**Table of mean nearest-neighbour distance, minimum direct gap and effective electron mass for single layers**

Calculations with PBEsol in VASP 6.6.1 gave the mean nearest-neighbour distance, minimum direct gap and effective electron mass shown below for 8 single layers.

| crystal | mean nearest-neighbour distance (Å) | minimum direct gap (eV) | electron mass (mₑ) |
|---|---|---|---|
| Pb3SO6 | 1.890 | 2.79 | 0.580 |
| CdPb3O4 | 2.232 | 2.37 | 0.680 |
| Sr3SO6 | 1.883 | 2.65 | 0.618 |
| AgSbBr4 | 2.794 | 1.30 | 0.408 |
| Al2GaIn3O6 | 1.957 | 0.90 | 1.466 |
| Sb2Te2S | 2.886 | 0.85 | 0.115 |
| Ge2Bi2Se5 | 2.812 | 0.72 | 0.114 |
| GeSnBi4Se8 | 2.815 | 0.87 | 0.114 |

The 4 crystals that contain oxygen have a mean effective electron mass of 0.836 mₑ. The others average 0.188 mₑ. Sorting by mean nearest-neighbour distance shows a tendency: a larger mean nearest-neighbour distance is usually paired with a smaller effective electron mass. CdPb3O4 departs from the tendency relative to Pb3SO6: a larger mean nearest-neighbour distance (2.232 Å against 1.890 Å) with a larger effective electron mass (0.680 mₑ against 0.580 mₑ). Al2GaIn3O6 also runs against the tendency. Its mean nearest-neighbour distance is larger than that of Sr3SO6 (1.957 Å against 1.883 Å), yet its effective electron mass is larger than that of Sr3SO6 (1.466 mₑ against 0.618 mₑ).